Calculated band gaps are given for 13 crystals of space group P3m1 that contain arsenic. The calculations were done with PW91 in FLEUR. The crystal structures were relaxed beforehand with PBEsol. This is a different method. The mean atomic mass is not a result of the calculations. It follows from the formula.

```
crystal   band gap (eV)  mean atomic mass (u)
Al2AsP             1.72                 39.96
Al3As2P            1.40                 43.63
Al2GaAs3           1.09                 58.08
Al2InAs3           0.82                 65.59
Ga3As2P            0.79                 65.00
GaAlAs2            0.73                 61.64
Al2BAs3            0.39                 48.26
Al2SbAs            0.37                 62.66
In6SbAs5           0.00                 98.77
AlGaAsN            0.00                 46.41
Ga2InAs3           0.00                 79.84
In3Sb2As           0.00                110.48
Al2BiAs            0.00                 84.47
```

- Averaged over the 3 crystals that contain phosphorus, the band gap is 1.30 eV. Averaged over the others, it is 0.34 eV.
- The mean atomic mass and the band gap tend to move in opposite directions. A higher mean atomic mass is mostly found with a smaller band gap.
- Against this tendency, the band gap of Al2InAs3 (0.82 eV) is larger than that of AlGaAsN (0.00 eV), although Al2InAs3 has a higher mean atomic mass (65.59 u against 46.41 u).